This table lists band gap and formation energy for 10 crystals of space group Fddd, all calculated with PBEsol in VASP 6.6.1.

```
crystal	band gap (eV)	formation energy (eV/atom)
AgAuTe	0.00	0.07
In2Ru	0.00	0.03
NbSn2	0.00	-0.22
HfGe2	0.00	-0.54
VSi2	0.00	-0.57
LiH2N	3.25	-0.58
Cs2Pd3Se4	1.04	-0.75
K2VAgS4	1.27	-0.96
Cs2LiVS4	1.57	-1.23
SnO2	2.00	-1.29
```

Crystals with a larger band gap mostly have a lower formation energy. It doesn't hold for LiH2N compared with K2VAgS4. Its band gap is larger (3.25 eV against 1.27 eV), yet its formation energy, at −0.58 eV/atom, is higher than that of K2VAgS4, at −0.96 eV/atom. If you split off the 3 crystals that contain vanadium, their average formation energy is −0.92 eV/atom, compared with −0.47 eV/atom for the others. AgAuTe has the highest formation energy here, 0.07 eV/atom. At the other end is SnO2, with −1.29 eV/atom.